Crystals that contain oxygen: mean nearest-neighbour distance and band gap

For 18 crystals that contain oxygen we tabulate the mean nearest-neighbour distance and band gap. These are computed results, obtained with PBEsol+U using SIESTA.

| crystal | mean nearest-neighbour distance (Å) | band gap (eV) |
|---|---|---|
| Ba2ZrTiO6 (Fm-3m) | 2.1828 | 2.48 |
| Na3AgO2 (R-3c) | 2.1806 | 1.87 |
| Ba2ZrTiO6 (Pmm2) | 2.1734 | 2.31 |
| SrHfTiPbO6 (F-43m) | 2.1476 | 2.77 |
| BaSrTi2O6 (P4/mmm) | 2.1429 | 2.10 |
| KCuO (I4/mmm) | 2.1118 | 1.67 |
| BaCaTi2O6 (P4/mmm) | 2.1111 | 2.07 |
| Na6CuAgO4 (R-3) | 2.1039 | 1.91 |
| SrTiO3 (I4/mcm) | 2.1008 | 2.34 |
| NiO (R-3m) | 2.0861 | 3.09 |
| Sr2NiWO6 (I4/m) | 2.0690 | 2.68 |
| Ca2TiSnO6 (P4mm) | 2.0459 | 2.37 |
| Zr2HfTiO8 (P-4m2) | 2.0431 | 2.70 |
| Li2MoSnO6 (R-3) | 1.9428 | 2.12 |
| CaCu2O2 (I4_1/amd) | 1.9404 | 1.80 |
| ScIn2Cu3O6 (P-3m1) | 1.9206 | 0.57 |
| WSnO5 (I4mm) | 1.8594 | 1.77 |
| Si2GeO6 (C222) | 1.6363 | 4.53 |

We find no clear pattern linking the mean nearest-neighbour distance to the band gap in this set. The mean nearest-neighbour distance ranges from 1.6363 Å for Si2GeO6 up to 2.1828 Å for Ba2ZrTiO6 (Fm-3m).